### Table of maximum atomic spin moment and gap between filled and empty levels for point defects in crystals that contain oxygen

Listed here are 8 point defects in crystals that contain oxygen with their maximum atomic spin moment and gap between filled and empty levels, calculated at the vdW-DF-C09 level using SIESTA 5.4.2. The geometry of each crystal comes from a prior relaxation with r2SCAN.

| crystal | crystal structure | defect | max. spin moment of an atom (μB) | gap between filled and empty levels (eV) |
|---|---|---|---|---|
| ZrHfSi2O8 | Cm | 12.5% V | 0.92 | 0.49 |
| Y2O3 | P-3m1 | 11.1% N | 0.77 | 0.00 |
| ZrHf3O8 | Amm2 | Nb-doped, cell of 24 atoms | 0.76 | 0.00 |
| LuYTa2O8 | C2 | Mo-doped, cell of 24 atoms | 0.72 | 0.21 |
| Li3TaO4 | I-43m | Zn-doped, cell of 32 atoms | 0.37 | 0.13 |
| LiNbO3 | R3c | Pt-doped, cell of 40 atoms | 0.33 | 0.00 |
| CaMgC2O6 | R-3 | Al-doped, cell of 40 atoms | 0.30 | 0.16 |
| Zr3TiO8 | P-43m | Bi-doped, cell of 48 atoms | 0.19 | 0.26 |

I find no clear connection between the maximum atomic spin moment and the gap between filled and empty levels of these crystals. The mean gap between filled and empty levels is 0.25 eV for the 3 crystals that contain zirconium and 0.10 eV for the others.